A table of work function and density of states near the Fermi level for films with (11-20) faces

The table below lists the work function and density of states near the Fermi level of 7 films with (11-20) faces, all calculated with vdW-DF-C09 in SIESTA. The structures themselves come from an earlier relaxation with PBE, not from the method used for the properties.

```
crystal         crystal structure   film  work function (eV)  DOS within 0.2 eV of the Fermi level (states/eV per atom)
PtTe(11-20)                  R-3m  4.0 Å               4.642                                                      0.701
CrN(11-20)                WC type  9.4 Å               4.559                                                      0.908
AlWN2(11-20)                 P3m1  7.5 Å               3.678                                                      0.176
MoSi3C4(11-20)               P3m1  7.8 Å               4.816                                                      0.273
Nb2CN(11-20)                 P3m1  8.3 Å               3.779                                                      0.524
FeNi(11-20)               WC type  8.8 Å               4.081                                                      1.027
CoNiAs2(11-20)              P-3m1  7.2 Å               4.922                                                      0.634
```

The density of states near the Fermi level is highest for FeNi(11-20) (1.027 states/eV per atom) and lowest for AlWN2(11-20) (0.176 states/eV per atom). There is no obvious tendency connecting density of states near the Fermi level and work function in this table, so one cannot be used to guess the other.